### Calculated ionisation energy, electron affinity and minimum direct gap for films that contain aluminium

Each row of the table is one of 6 films that contain aluminium. The columns hold ionisation energy, electron affinity and minimum direct gap, and these were computed in SIESTA 5.4.2 with PBE+D3(BJ). These results rest on structures relaxed with LDA, which is another method than the one used here.

\begin{tabular}{lrrrrr}
\hline
crystal & crystal structure & film & ionisation energy (eV) & electron affinity (eV) & minimum direct gap (eV) \\
\hline
AlAs(10-10) & wurtzite & 3.4 Å & 5.53 & 2.956 & 2.63 \\
Al3GaSbAs3(010) & Cm & 4.1 Å & 5.25 & 3.526 & 1.88 \\
AlP(10-10) & wurtzite & 16.6 Å & 5.53 & 3.734 & 1.92 \\
Al3In2As3P2(11-20) & R3m & 8.1 Å & 5.20 & 3.991 & 1.54 \\
AlGaO3(11-20) & R3c & 4.9 Å & 6.72 & 4.558 & 2.17 \\
AlB3As2P2(11-20) & R3m & 8.5 Å & 5.01 & 4.599 & 0.86 \\
\hline
\end{tabular}

For the minimum direct gap, the two ends of the range are AlAs(10-10) and AlB3As2P2(11-20). AlAs(10-10) sits at the top with 2.63 eV, and AlB3As2P2(11-20) sits at the bottom with 0.86 eV. Sorting the rows by minimum direct gap reveals a pattern. Crystals whose minimum direct gap is larger tend to have an ionisation energy that is higher, though not in every case.

AlAs(10-10) and AlGaO3(11-20) go against this tendency. AlAs(10-10) has the larger minimum direct gap of the two (2.63 eV and 2.17 eV), but its ionisation energy of 5.53 eV is lower than that of AlGaO3(11-20), which is 6.72 eV. The 3 crystals that contain phosphorus have a mean minimum direct gap of 1.44 eV. For the rest, the mean is 2.23 eV.